**A worked example: net spin moments per atom in crystals that contain copper**

We calculated the net spin moments per atom of 8 crystals that contain copper with PBEsol, running the calculations in VASP 6.6.1. The table gathers the results. The mean atomic mass in the table is not a result of the calculations. It follows directly from the chemical formula.

```
crystal	structure	mean atomic mass (u)	net moment per atom (μB)
Fe5Co6CuPt2	P4mm	77.61	1.750
Co3Cu2Pd	P3m1	68.39	0.869
Cr4AlCuSe8	F-43m	66.45	0.855
Co6NiCu	Pm	59.48	1.272
FeNi6Cu	Cmmm	58.94	0.750
Cu2GeSnO6	R3	41.44	0.200
ZnCuF4	Cmmm	34.15	0.167
NiCuO4	Imma	31.04	0.089
```

Sort the rows by mean atomic mass and the net spin moment per atom mostly climbs along with it, so a higher mean atomic mass usually means a larger net spin moment per atom. Not every pair follows this rule. Co3Cu2Pd has a higher mean atomic mass than Co6NiCu (68.39 u against 59.48 u), yet its net spin moment per atom is smaller: 0.869 μB against 1.272 μB. Scanning the net spin moment per atom column, you will find the largest value for Fe5Co6CuPt2, at 1.750 μB, and the smallest for NiCuO4, at 0.089 μB. Averaged over the 3 crystals that contain cobalt, the net spin moment per atom is 1.297 μB, compared with 0.412 μB for the remaining crystals.